## Calculated work function, mean nearest-neighbour distance and surface energy of films that contain molybdenum

This table collects the work function, mean nearest-neighbour distance and surface energy of 7 films that contain molybdenum. Each value was calculated in the unnamed code with r2SCAN+rVV10.

```
crystal          crystal structure    film  work function (eV)  mean nearest-neighbour distance (Å)  surface energy (J/m²)
Ta3WMo2(110)                P4/mmm   6.8 Å                4.83                                2.750                    3.4
WMoN2(11-20)                  P3m1   7.3 Å                4.20                                1.981                    1.7
Ti3Al2Mo(10-10)              P-3m1  11.6 Å                4.05                                2.668                    2.6
NbWMo2(010)                   Cmm2   4.5 Å                4.60                                2.559                    3.2
MoGeO2(11-20)                 R-3m   8.4 Å                3.76                                2.045                    1.3
InMoO4(010)                   Cmmm  10.2 Å                4.81                                1.984                    1.0
TaWMo(100)                    I4mm   6.4 Å                4.39                                2.615                    4.1
```

With 4.1 J/m², the surface energy of TaWMo(100) is the highest in the table. That of InMoO4(010), 1.0 J/m², is the lowest. In general, a higher surface energy goes with a larger mean nearest-neighbour distance, although the trend is not strict.

WMoN2(11-20) and MoGeO2(11-20) run against this tendency. WMoN2(11-20) has the higher surface energy of the two (1.7 J/m² and 1.3 J/m²), while its mean nearest-neighbour distance is smaller (1.981 Å and 2.045 Å). A mean surface energy of 3.1 J/m² is found for the 4 crystals that contain tungsten, compared with 1.6 J/m² for the rest.